### Computed values for films with (110) faces: ionisation energy, electron affinity and minimum direct gap

Below are the ionisation energy, electron affinity and minimum direct gap of 10 films with (110) faces. All values come from calculations with PBE+D3 in GPAW. All crystal structures had first been relaxed with PBE, and the calculations start from these.

| crystal | crystal structure | film | ionisation energy (eV) | electron affinity (eV) | minimum direct gap (eV) |
|---|---|---|---|---|---|
| SnS2(110) | I-42d | 6.5 Å | 6.238 | 4.54 | 1.731 |
| GaP(110) | zinc blende | 9.7 Å | 5.360 | 4.30 | 1.702 |
| CdTe(110) | zinc blende | 14.0 Å | 5.293 | 4.14 | 1.152 |
| InCuSe2(110) | I-42d | 4.2 Å | 5.068 | 3.77 | 1.296 |
| GaAs(110) | – | 10 Å, As at the surface | 4.963 | 4.09 | 0.953 |
| InAs(110) | zinc blende | 10.9 Å | 4.761 | 4.12 | 0.640 |
| MgO(110) | rock salt | 10.5 Å | 4.656 | 2.59 | 2.062 |
| GaSb(110) | zinc blende | 8.8 Å | 4.557 | 4.02 | 0.862 |
| Ga5Sb2As3(110) | – | 10 Å, Sb at the surface | 4.477 | 4.10 | 0.632 |
| CsKTe3(110) | Cmc2_1 | 20.8 Å | 4.291 | 3.72 | 0.575 |

Crystals with a higher ionisation energy tend to have a larger minimum direct gap as well, though not without exception. Compare CdTe(110) with MgO(110): the ionisation energy is higher for CdTe(110) (5.293 eV) than for MgO(110) (4.656 eV), while the minimum direct gap of CdTe(110) (1.152 eV) is smaller than that of MgO(110) (2.062 eV). This is an exception to the tendency. The largest minimum direct gap belongs to MgO(110), at 2.062 eV. The smallest minimum direct gap belongs to CsKTe3(110), at 0.575 eV.